Isotopically pure lattice thermal conductivity at 300 K and minimum optical phonon frequency of crystals of three elements

This table gives 9 crystals of three elements with their isotopically pure lattice thermal conductivity at 300 K and minimum optical phonon frequency, calculated in VASP with PBEsol.

```
crystal   structure  lattice thermal conductivity at 300 K, single isotopes (W/(m K))  min. optical phonon at Γ (cm⁻¹)
Sr6HfO8       Fm-3m                                                              4.63                            69.06
AlInAs2         R3m                                                             19.78                            52.55
PbAs2O6       P-31m                                                              7.21                            84.75
Cd3Te2S       I-4m2                                                              3.73                            30.45
B4AsN3        P-43m                                                             56.50                           365.20
KBiTe2         R-3m                                                              1.83                            69.18
ScAl2N3        Immm                                                             16.62                           237.33
RbSnAs       P6_3mc                                                              1.99                            35.46
GaAl3As4      I-42m                                                             39.16                            86.40
```

The minimum optical phonon frequency of B4AsN3, 365.20 cm⁻¹, is the highest in the table. That of Cd3Te2S, 30.45 cm⁻¹, is the lowest. Isotopically pure lattice thermal conductivity at 300 K tends to be higher where minimum optical phonon frequency is higher.

Compare PbAs2O6 and AlInAs2. PbAs2O6 has a higher minimum optical phonon frequency (84.75 cm⁻¹ vs 52.55 cm⁻¹), but its isotopically pure lattice thermal conductivity at 300 K is lower: 7.21 W/(m K) vs 19.78 W/(m K). Similar minimum optical phonon frequency, different isotopically pure lattice thermal conductivity at 300 K: PbAs2O6 at 84.75 cm⁻¹ and 7.21 W/(m K), GaAl3As4 at 86.40 cm⁻¹ and 39.16 W/(m K).